**Overview of distance to the site's neighbours and change in volume per atom in point defects in crystals that contain iron**

Each row below is one of 14 point defects in crystals that contain iron, with its distance to the site's neighbours and change in volume per atom as calculated by UPET 0.3.1 using PET-OMat-S.

\begin{tabular}{lrrrr}
\hline
crystal & crystal structure & defect & mean distance to neighbours (Å) & change in volume (\%) \\
\hline
ZrFe2 & cubic Laves & 25\% Ta & 2.9095 & -2.208 \\
Li2Fe2AsP & P4mm & 6.25\% Mg & 2.7763 & 0.320 \\
Ti2MnFe & P4/mmm & Au-doped, +1.5\% biaxial strain in the (001) plane, cell of 32 atoms & 2.7046 & 0.796 \\
LiLa2FeO6 & R-3 & Ca-doped, cell of 40 atoms & 2.6512 & -0.588 \\
FeTe2 & Pnnm & Bi-doped, cell of 24 atoms & 2.6432 & 0.557 \\
FeAs2 & Pnnm & Pb-doped, cell of 24 atoms & 2.6220 & 3.121 \\
AlFe3 & Fm-3m & Hg-doped, cell of 32 atoms & 2.5903 & 2.597 \\
Fe3Ni2 & P4/mmm & 12.5\% Pt & 2.5816 & 2.575 \\
VFe2Sn & Heusler & 12.5\% Sb & 2.5666 & -0.017 \\
FeNi & P4mm & 6.25\% Al & 2.5383 & 0.341 \\
MnFe2Ni9 & P4/mmm & 5.56\% Co & 2.5022 & -0.052 \\
Fe2B & I4/mcm & 6.25\% Mn & 2.4936 & 0.183 \\
Fe6Si & R-3m & Cr-doped, cell of 28 atoms & 2.4395 & 0.162 \\
FeB & Pnma & 25\% Co & 2.1211 & -0.770 \\
\hline
\end{tabular}

At the upper end of the change in volume per atom range is Pb-doped FeAs2, with 3.121 %. At the lower end is ZrFe2 with 25% Ta, with -2.208 %. In this table, distance to the site's neighbours and change in volume per atom do not appear to be related in any clear way. Similar distance to the site's neighbours does not guarantee similar change in volume per atom: Bi-doped FeTe2 has 2.6432 Å and 0.557 %, while Pb-doped FeAs2 has 2.6220 Å and 3.121 %.